Calculated Poisson's ratio, shear modulus, lattice parameter a and elastic constant C11 of crystals with the fluorite structure

My calculations with PBE in CP2K gave the Poisson's ratio, shear modulus, lattice parameter a and elastic constant C11 of the 9 crystals with the fluorite structure shown in the table.

| crystal | Poisson's ratio | shear modulus (GPa) | a (Å) | C11 (GPa) |
|---|---|---|---|---|
| CeO2 | 0.330 | 65.92 | 5.478 | 324.4 |
| TiAl2 | 0.452 | 7.11 | 6.210 | 81.4 |
| CaH2 | 0.201 | 32.17 | 5.373 | 92.8 |
| ScH2 | 0.227 | 68.98 | 4.762 | 175.3 |
| LuH2 | 0.231 | 61.95 | 5.013 | 153.0 |
| ZrO2 | 0.290 | 116.31 | 5.130 | 529.9 |
| HfO2 | 0.294 | 121.47 | 5.057 | 585.5 |
| PtSn2 | 0.371 | 24.94 | 6.590 | 131.2 |
| LaH2 | 0.287 | 33.88 | 5.657 | 94.6 |

Of all the crystals in the table, PtSn2 has the largest lattice parameter a (6.590 Å) and ScH2 the smallest (4.762 Å). In general I found that a higher shear modulus goes together with a smaller lattice parameter a, but not in every case. I noticed at least one case that does not fit. With 116.31 GPa, the shear modulus of ZrO2 is higher than the 61.95 GPa of LuH2, but the lattice parameter a of ZrO2 is larger, at 5.130 Å against 5.013 Å. Likewise, HfO2 has a higher shear modulus than ScH2 (121.47 GPa and 68.98 GPa), while the lattice parameter a I calculated for HfO2, 5.057 Å, is larger than the 4.762 Å I got for ScH2.